Young's modulus, Poisson's ratio, product of resistivity and mean free path and elastic constant C12 across a set of crystals that contain iron

The table below gives the Young's modulus, Poisson's ratio, product of resistivity and mean free path and elastic constant C12 of 8 crystals that contain iron, calculated with PBEsol in VASP 6.6.1.

| crystal | structure | Young's modulus (GPa) | Poisson's ratio | resistivity × mean free path (×10⁻¹⁶ Ω m²) | C12 (GPa) |
|---|---|---|---|---|---|
| CaFe2As2 | I4/mmm | 165.3 | 0.235 | 18.511 | 72.4 |
| BaFe2P2 | I4/mmm | 155.2 | 0.240 | 19.580 | 68.7 |
| FeCo | WC type | 401.5 | 0.282 | 4.103 | 192.0 |
| TiFe | CsCl type | 263.4 | 0.292 | 19.372 | 107.8 |
| FeNi3 | Cu3Au type | 276.3 | 0.293 | 8.386 | 177.1 |
| FeNiPt2 | P4/mmm | 280.5 | 0.309 | 8.004 | 203.7 |
| FeCo2Si | Heusler | 225.7 | 0.338 | 7.626 | 207.6 |
| Fe3Ge | Cu3Au type | 197.1 | 0.345 | 11.094 | 187.4 |

The product of resistivity and mean free path runs from 4.103 ×10⁻¹⁶ Ω m² for FeCo up to 19.580 ×10⁻¹⁶ Ω m² for BaFe2P2. A larger product of resistivity and mean free path usually goes with a lower elastic constant C12 in this table. This is a tendency, and it has exceptions. The tendency does not hold everywhere. Take TiFe and CaFe2As2: TiFe has the larger product of resistivity and mean free path, 19.372 ×10⁻¹⁶ Ω m² against 18.511 ×10⁻¹⁶ Ω m², but its elastic constant C12 of 107.8 GPa is higher than the 72.4 GPa of CaFe2As2.